Calculations with PBE+D3(BJ) in VASP supplied the band gap and effective electron mass of the 8 crystals that contain bromine shown in the table.

| crystal | structure | band gap (eV) | electron mass (mₑ) |
|---|---|---|---|
| Au4Br3Cl | Imm2 | 1.7 | 0.192 |
| CdHg3I2Br6 | Pmm2 | 1.2 | 0.235 |
| LiSbBr2F2 | P4mm | 1.1 | 0.295 |
| Cd2BrCl3 | P3m1 | 2.9 | 0.342 |
| InBr3 | C2/m | 2.4 | 0.366 |
| As2SeSBrCl | Pm | 1.2 | 0.376 |
| BiSBr | Pnma | 1.9 | 0.377 |
| MgGeBr6 | R3 | 1.4 | 0.600 |

The effective electron mass does not follow the band gap in any evident manner here. The band gap is largest for Cd2BrCl3, with 2.9 eV, and smallest for LiSbBr2F2, with 1.1 eV.